Substitution energy and distance to the site's neighbours of point defects in crystals that contain selenium

This table covers 7 point defects in crystals that contain selenium. For each crystal it gives the substitution energy and distance to the site's neighbours. The values come from calculations with PBE, run in CP2K.

```
crystal   crystal structure                             defect  substitution energy (eV)  mean distance to neighbours (Å)
TaSe2                     –  As-doped, sheet, cell of 36 atoms                      1.66                            2.593
SnSe2              I4_1/amd         Al-doped, cell of 24 atoms                     -0.48                            2.619
Cd2TeSe                 R3m         As-doped, cell of 28 atoms                      1.71                            2.623
SnSeS                  Imma         Sb-doped, cell of 24 atoms                      0.76                            2.715
GeSe2                     –  Sb-doped, sheet, cell of 36 atoms                      0.05                            2.727
Ge3TeSeS                 Cm         Sb-doped, cell of 24 atoms                      1.19                            2.779
HfSeS                     –   I-doped, sheet, cell of 27 atoms                      0.59                            3.027
```

The largest distance to the site's neighbours belongs to I-doped HfSeS. The smallest distance to the site's neighbours belongs to As-doped TaSe2. The substitution energy does not follow the distance to the site's neighbours in any clear way here. 3 crystals in the table contain sulfur. Their mean distance to the site's neighbours is 2.840 Å. The mean for the other crystals is 2.641 Å. Al-doped SnSe2 has a distance to the site's neighbours of 2.619 Å, close to the 2.623 Å of As-doped Cd2TeSe. Its substitution energy of -0.48 eV is clearly apart from the 1.71 eV of As-doped Cd2TeSe.

The defect energies are for neutral defects. The atoms involved are exchanged with the pure elements.